For 10 point defects in crystals that contain oxygen, maximum atomic spin moment, maximum gap near the Fermi level and maximum shift of a host atom were computed at the PBEsol level with VASP, as listed below.

| crystal | crystal structure | defect | max. spin moment of an atom (μB) | max. gap near the Fermi level (eV) | max. shift of a host atom (Å) |
|---|---|---|---|---|---|
| LiTaO3 | R-3 | Ta interstitial, cell of 41 atoms | 0.1 | 2.296 | 2.00 |
| LaTaO4 | P2_1/c | Ta vacancy, cell of 23 atoms | 0.3 | 2.468 | 1.38 |
| Ba2ScCuO4 | P4/mmm | Sc interstitial, cell of 33 atoms | 0.4 | 0.776 | 0.86 |
| La2ZnNiO6 | R-3 | La-on-Ni antisite, cell of 40 atoms | 0.1 | 0.293 | 0.54 |
| AlInCdO4 | Imma | Al vacancy, cell of 27 atoms | 0.4 | 0.905 | 0.38 |
| YNbO4 | P2/c | Y vacancy, cell of 23 atoms | 0.4 | 2.693 | 0.32 |
| ZrO2 | Ccce | Zr vacancy, +2% biaxial strain in the (110) plane, cell of 23 atoms | 0.5 | 3.103 | 0.28 |
| LiCoPO4 | I-4 | H interstitial, cell of 36 atoms | 2.5 | 0.553 | 0.27 |
| MgNiO2 | R-3m | H interstitial, cell of 29 atoms | 1.5 | 0.362 | 0.26 |
| MgTi2NiO6 | R3 | Ti-on-Ni antisite, cell of 40 atoms | 1.2 | 0.815 | 0.10 |

Where the maximum atomic spin moment is larger, the maximum shift of a host atom is usually smaller. Compare the H interstitial in LiCoPO4 with the Ti-on-Ni antisite in MgTi2NiO6: maximum atomic spin moment 2.5 μB and 1.2 μB, maximum shift of a host atom 0.27 Å and 0.10 Å. Here the larger maximum atomic spin moment comes with the larger maximum shift of a host atom.